**Table of Young's modulus and transverse speed of sound for crystals that contain barium**

We calculated the Young's modulus and transverse speed of sound of 14 crystals that contain barium with PET-MAD-S 1.6. The calculations were run in UPET 0.3.1. The results are in the table.

| crystal | structure | Young's modulus (GPa) | transverse speed of sound (km/s) |
|---|---|---|---|
| Ba3SrSi4N8 | Cm | 92.58 | 2.61 |
| Ba2ZrTiO6 | Fm-3m | 257.50 | 4.11 |
| BaCu2AsP | I4mm | 76.66 | 2.19 |
| BaAsF | Cmcm | 57.90 | 2.05 |
| BaSbH | R3m | 39.10 | 1.80 |
| BaB6 | Pm-3m | 268.43 | 5.11 |
| BaSr3F8 | Pm-3m | 88.75 | 2.78 |
| Cs3RbBa4I12 | Pm | 14.04 | 1.12 |
| Ba2Ag2BiSb | P-3m1 | 63.99 | 1.94 |
| BaPtPb | P2_13 | 30.72 | 1.10 |
| BaLiH3 | cubic perovskite | 90.34 | 3.30 |
| Ba2Cu2AsP | P-6m2 | 89.45 | 2.50 |
| Ba2TaBiO6 | Fm-3m | 159.33 | 2.78 |
| BaSrSi4 | C222_1 | 77.84 | 2.83 |

The Young's modulus and the transverse speed of sound tend to rise together. A crystal with a higher Young's modulus usually has a higher transverse speed of sound too. The trend does not hold for Ba3SrSi4N8 and BaSrSi4. Ba3SrSi4N8 has a Young's modulus of 92.58 GPa and BaSrSi4 one of 77.84 GPa. Still, the transverse speed of sound of Ba3SrSi4N8 is lower: 2.61 km/s against 2.83 km/s. Ba2TaBiO6 and BaLiH3 do not follow the trend either. The transverse speed of sound of Ba2TaBiO6 (2.78 km/s) is lower than the transverse speed of sound of BaLiH3 (3.30 km/s). This is even though the Young's modulus of Ba2TaBiO6 (159.33 GPa) is higher than that of BaLiH3 (90.34 GPa). Calculations of this kind do not tell us if each crystal can be made. Some of these crystals are only known on paper.